I have now computed electronic permittivity and minimum optical phonon frequency for 9 crystals that contain aluminium with PBEsol, running VASP 6.6.1, and the results are collected in the following table. Mean atomic masses follow from the formulas alone. They are not output of the calculations.

```
crystal	structure	electronic relative permittivity	mean atomic mass (u)	min. optical phonon at Γ (cm⁻¹)
AlTlO2	Fd-3m	5.41	66	-181.7
La2YAlO6	P3m1	4.90	49	-202.1
Al5As4P	R3m	9.29	47	51.3
YAlP2	P3m1	8.97	44	51.7
Al2S3	R3	5.33	30	78.5
AlGaO3	R32	3.77	29	189.7
Al4CN2O	I-42m	5.12	20	299.4
AlPO4	P3_221	2.41	20	43.7
LiAlO2	Pna2_1	2.84	16	189.2
```

Of the crystals in the table, Al5As4P has the highest electronic permittivity (9.29) and AlPO4 the lowest electronic permittivity (2.41). As far as I can see, the electronic permittivity tends to follow the mean atomic mass: where the mean atomic mass is higher, the electronic permittivity is usually higher too. The trend does not hold for AlTlO2 and Al5As4P. Although the mean atomic mass of AlTlO2 is higher (66 u compared with 47 u), its electronic permittivity of 5.41 is lower than the 9.29 of Al5As4P. The same kind of exception appears for La2YAlO6 and YAlP2. With 49 u, the mean atomic mass of La2YAlO6 is higher than the 44 u of YAlP2, yet the electronic permittivity of La2YAlO6, 4.90, is lower than that of YAlP2, 8.97. The mean electronic permittivity differs between the two groups, at 4.08 for the 6 crystals that contain oxygen and 7.86 for all others. A note on the phonon table: I give imaginary frequencies as negative values. Wherever one appears, the structure is not stable in the form shown.